For 13 films that contain silver, the surface energy and work function were calculated with PBEsol, using VASP 6.6.1. The results are given in the table below.

| crystal | crystal structure | film | surface energy (J/m²) | work function (eV) |
|---|---|---|---|---|
| LaMgAg2(110) | Heusler | 10.1 Å | 0.863 | 2.77 |
| SrZn2Ag(110) | P4/mmm | 7.3 Å | 0.475 | 3.13 |
| SrAg2As2(100) | P4/nmm | 8.8 Å | 0.813 | 4.13 |
| Al3Ag(11-20) | P-6m2 | 10.1 Å | 1.089 | 4.18 |
| Al4Ag(10-11) | R-3m | 10.0 Å | 1.037 | 4.26 |
| CuAg(11-20) | R-3m | 9.6 Å | 1.277 | 4.29 |
| CuAgAu2Sn2(100) | Immm | 6.0 Å | 0.863 | 4.52 |
| CoAgO2(11-20) | R-3m | 7.1 Å | 1.543 | 4.58 |
| Cu2AgSn(001) | Cmcm | 6.6 Å | 0.998 | 4.60 |
| AgAu(11-20) | WC type | 7.2 Å | 1.178 | 4.80 |
| NiCu2Ag(110) | P4mm | 3.8 Å | 1.681 | 4.88 |
| AgAu3(010) | C2/m | 4.3 Å | 1.266 | 5.09 |
| AgAu6(001) | C2/m | 19.1 Å | 1.211 | 5.09 |

Averaged over the 4 crystals that contain gold, the work function is 4.88 eV, compared with 4.09 eV for the rest. In most cases, a higher surface energy goes together with a larger work function. One exception: Al3Ag(11-20) has a higher surface energy than CuAgAu2Sn2(100) (1.089 J/m² against 0.863 J/m²), while the work function of Al3Ag(11-20) is smaller (4.18 eV against 4.52 eV). A further exception appears for CuAg(11-20) and Cu2AgSn(001). Although the surface energy of CuAg(11-20) (1.277 J/m²) is higher than that of Cu2AgSn(001) (0.998 J/m²), the work function of CuAg(11-20), 4.29 eV, is smaller than the 4.60 eV found for Cu2AgSn(001).